## Mean nearest-neighbour distance and density for a set of crystals of space group C222

With PET-MAD-S 1.6 in UPET 0.3.1, the mean nearest-neighbour distance and density were calculated for 12 crystals of space group C222. The table collects the results. Of the listed quantities, only the mean atomic mass is not a calculated result, since the formula fixes it.

| crystal | mean nearest-neighbour distance (Å) | density (g/cm³) | mean atomic mass (u) |
|---|---|---|---|
| TiSi3O8 | 1.786 | 3.915 | 21.68 |
| TaNb3O8 | 2.007 | 6.814 | 48.97 |
| Zr2HfTiS8 | 2.468 | 4.022 | 55.44 |
| Ti2WSi6 | 2.530 | 6.093 | 49.79 |
| Al8Cu2PtRu | 2.541 | 5.808 | 53.26 |
| Ta2MoSi6 | 2.553 | 8.329 | 69.60 |
| WMo2Si6 | 2.556 | 7.571 | 60.47 |
| TiNbSi3Ge | 2.564 | 5.633 | 49.61 |
| Sc2GeSnSb2S8 | 2.610 | 4.097 | 55.80 |
| NbAl6W2 | 2.630 | 7.363 | 69.16 |
| Ta2WGe6 | 2.647 | 11.620 | 109.06 |
| Ge2BiSb3S8 | 2.705 | 4.889 | 69.71 |

On the whole, mean atomic mass follows mean nearest-neighbour distance: where the mean nearest-neighbour distance is larger, the mean atomic mass tends to be higher. One exception is TiNbSi3Ge: its mean nearest-neighbour distance is larger than that of Zr2HfTiS8 (2.564 Å against 2.468 Å), yet its mean atomic mass is lower, at 49.61 u against 55.44 u.

Likewise, Sc2GeSnSb2S8 has a larger mean nearest-neighbour distance than Ta2MoSi6 (2.610 Å and 2.553 Å, respectively), while its mean atomic mass is lower than that of Ta2MoSi6 (55.80 u against 69.60 u). Of all entries, Ge2BiSb3S8 has the largest mean nearest-neighbour distance (2.705 Å) and TiSi3O8 the smallest (1.786 Å). Similar mean nearest-neighbour distance (2.630 Å for NbAl6W2, 2.647 Å for Ta2WGe6) goes here with a clearly different mean atomic mass (69.16 u and 109.06 u).